**Calculated surface energy and mean nearest-neighbour distance of films with (11-20) faces**

For 8 films with (11-20) faces, the surface energy and mean nearest-neighbour distance given below were calculated at the PET-OMat-S level using UPET.

| crystal | crystal structure | film | surface energy (J/m²) | mean nearest-neighbour distance (Å) |
|---|---|---|---|---|
| NbVCN(11-20) | P3m1 | 5.8 Å | 2.515 | 1.996 |
| Y3In2N5(11-20) | R-3m | 5.2 Å | 1.944 | 2.215 |
| TiMoCS(11-20) | P-6m2 | 6.4 Å | 1.629 | 2.128 |
| LaYO3(11-20) | P3m1 | 5.7 Å | 1.111 | 2.211 |
| CoAg(11-20) | WC type | 9.3 Å | 0.810 | 2.492 |
| Mg2ZnNiSn2(11-20) | R3m | 8.7 Å | 0.789 | 2.611 |
| Al2GaSb3(11-20) | P3m1 | 10.9 Å | 0.513 | 2.681 |
| InBiSbAs(11-20) | R3m | 4.1 Å | 0.158 | 2.787 |

The table shows surface energy and mean nearest-neighbour distance moving in opposite directions: where the surface energy is higher, the mean nearest-neighbour distance is mostly smaller. The tendency does not hold for Y3In2N5(11-20) compared with TiMoCS(11-20). Although the surface energy of Y3In2N5(11-20) is higher, 1.944 J/m² as opposed to 1.629 J/m², its mean nearest-neighbour distance of 2.215 Å is larger than the 2.128 Å of TiMoCS(11-20). In terms of mean nearest-neighbour distance, InBiSbAs(11-20) (2.787 Å) and NbVCN(11-20) (1.996 Å) mark the two ends of the range.